### Mean nearest-neighbour distance and density, calculated for crystals with the rock-salt structure

Using MS2 in GPAW 26.7.0, the mean nearest-neighbour distance and density were calculated for 10 crystals with the rock-salt structure, and the results are tabulated below. Mean atomic masses are taken from the formulae, not from the calculations.

```
crystal  mean nearest-neighbour distance (Å)  mean atomic mass (u)  density (g/cm³)
LiH                                     1.99                  3.97              0.8
RbH                                     3.01                 43.24              2.6
KI                                      3.54                 83.00              3.1
ScP                                     2.66                 37.97              3.4
YP                                      2.83                 59.94              4.4
ZnS                                     2.52                 48.72              5.0
LaP                                     3.02                 84.94              5.1
SnTe                                    3.13                123.16              6.6
LaN                                     2.64                 76.46              6.9
SnAs                                    2.85                 96.82              6.9
```

Where the mean atomic mass is higher, the mean nearest-neighbour distance is mostly larger too. Compare LaN with RbH: the mean atomic mass is 76.46 u against 43.24 u, so higher for LaN, while the mean nearest-neighbour distance of LaN is smaller, 2.64 Å against 3.01 Å. The largest mean nearest-neighbour distance belongs to KI and the smallest mean nearest-neighbour distance to LiH. Moving one element down its group gives ScP 2.66 Å, YP 2.83 Å, LaP 3.02 Å, and the mean nearest-neighbour distance increases at each step.